# Crystals that contain yttrium: band gap and effective hole mass

Using MS2 in VASP, I worked out the band gap and effective hole mass for 10 crystals that contain yttrium, and these calculated values make up the table below. Before these calculations, the structures were relaxed using a different method, r2SCAN. Unlike the other columns, the mean atomic mass comes straight from the formula rather than from the calculations.

| crystal | structure | band gap (eV) | mean atomic mass (u) | hole mass (mₑ) |
|---|---|---|---|---|
| YVSe4 | I4_1/amd | 0.605 | 75.96 | 0.923 |
| Y2Ti2O7 | C2/m | 4.282 | 35.05 | 1.858 |
| YTaO4 | P2_1/c | 2.902 | 55.64 | 3.329 |
| Y2Ge2O7 | C2/m | 4.385 | 39.55 | 2.589 |
| Y2Hf2O7 | C2/m | 4.624 | 58.80 | 1.717 |
| YVS4 | I4_1/amd | 0.940 | 44.68 | 1.192 |
| LaLu2YO6 | P4/mmm | 1.311 | 67.38 | 0.872 |
| LaYTaNbO8 | P2 | 3.804 | 52.47 | 1.893 |
| YSc4N5 | I4/m | 0.326 | 33.88 | 0.363 |
| YTi2AgO6 | I-42m | 1.702 | 38.85 | 1.867 |

- Y2Hf2O7 comes out with the largest band gap in the table, 4.624 eV, whilst YSc4N5 has the smallest band gap, 0.326 eV.
- On the whole, crystals with a larger effective hole mass also have a larger band gap, although the pattern is not perfect.
- YTaO4 goes against this. Its effective hole mass is larger than that of Y2Hf2O7 (3.329 mₑ against 1.717 mₑ), yet its band gap is smaller (2.902 eV against 4.624 eV).
- For the 7 crystals that contain oxygen, the average band gap comes to 3.287 eV, against 0.624 eV for the remaining crystals.
- Y2Ti2O7 and YTi2AgO6 have almost the same effective hole mass (1.858 mₑ and 1.867 mₑ), but their band gap differs clearly, at 4.282 eV and 1.702 eV.